For 7 elemental crystals, the volume per atom, Fermi velocity, density and density of states near the Fermi level given below were obtained from MS-PBEl calculations performed in VASP.

| crystal | structure | volume per atom (Å³) | mean Fermi velocity (×10⁵ m/s) | density (g/cm³) | DOS within 0.2 eV of the Fermi level (states/eV per atom) |
|---|---|---|---|---|---|
| W | bcc | 15.77 | 8.3 | 19.36 | 0.45 |
| Pt | fcc | 14.90 | 4.5 | 21.74 | 1.69 |
| Ru | hcp | 13.44 | 7.1 | 12.48 | 0.76 |
| Ru | fcc | 13.51 | 7.0 | 12.42 | 1.02 |
| Ag | fcc | 17.17 | 14.3 | 10.43 | 0.26 |
| Ru | bcc | 13.90 | 3.9 | 12.08 | 1.80 |
| Pt | R-3m | 14.97 | 3.8 | 21.64 | 1.70 |

Among the entries, the highest Fermi velocity belongs to Ag, at 14.3 ×10⁵ m/s, and the lowest to Pt (R-3m), at 3.8 ×10⁵ m/s. For the majority of entries, a higher density of states near the Fermi level is accompanied by a lower Fermi velocity. Comparing Ru (bcc) with Pt (R-3m) gives a counterexample. The density of states near the Fermi level of Ru (bcc) (1.80 states/eV per atom) exceeds that of Pt (R-3m) (1.70 states/eV per atom), while the Fermi velocity of Ru (bcc) (3.9 ×10⁵ m/s) is higher than that of Pt (R-3m) (3.8 ×10⁵ m/s).